The table below lists the mean nearest-neighbour distance and minimum direct gap of 14 crystals that contain silicon, all calculated with PBEsol in SIESTA.

| crystal | mean nearest-neighbour distance (Å) | minimum direct gap (eV) |
|---|---|---|
| Ba2Si (antifluorite) | 3.4096 | 0.825 |
| SrSiAs2 (I-42d) | 2.5535 | 0.902 |
| SiGe5 (Imm2) | 2.4386 | 0.286 |
| Si2Ge (I-4m2) | 2.3931 | 0.563 |
| SiSe2 (P4_12_12) | 2.2989 | 2.023 |
| Zn2SiGeP4 (Pc) | 2.2947 | 1.276 |
| K2CaSiO4 (I-42m) | 1.9771 | 3.889 |
| GeSiO3 (cubic perovskite) | 1.9415 | 2.408 |
| Si5GeC6 (P31m) | 1.8985 | 2.210 |
| Si3N4 (P31c) | 1.7375 | 4.549 |
| Al2SiGeO7 (Cm) | 1.7180 | 3.386 |
| MgSi2SnO7 (C2) | 1.7179 | 3.095 |
| SiC3 (P-4m2) | 1.6934 | 1.667 |
| AgSiBO4 (I-4) | 1.6283 | 3.029 |

For mean nearest-neighbour distance, Ba2Si sits at the upper end of the table with 3.4096 Å and AgSiBO4 at the lower end with 1.6283 Å. As a loose trend, the minimum direct gap is smaller in those crystals whose mean nearest-neighbour distance is larger. One pair that breaks the pattern is K2CaSiO4 and SiC3. Although K2CaSiO4 has a larger mean nearest-neighbour distance (1.9771 Å, compared with 1.6934 Å for SiC3), its minimum direct gap is larger (3.889 eV, compared with 1.667 eV). A further exception comes from Si3N4 and AgSiBO4. The mean nearest-neighbour distance of Si3N4 is larger, 1.7375 Å compared with 1.6283 Å, but its minimum direct gap of 4.549 eV is larger than the 3.029 eV found for AgSiBO4.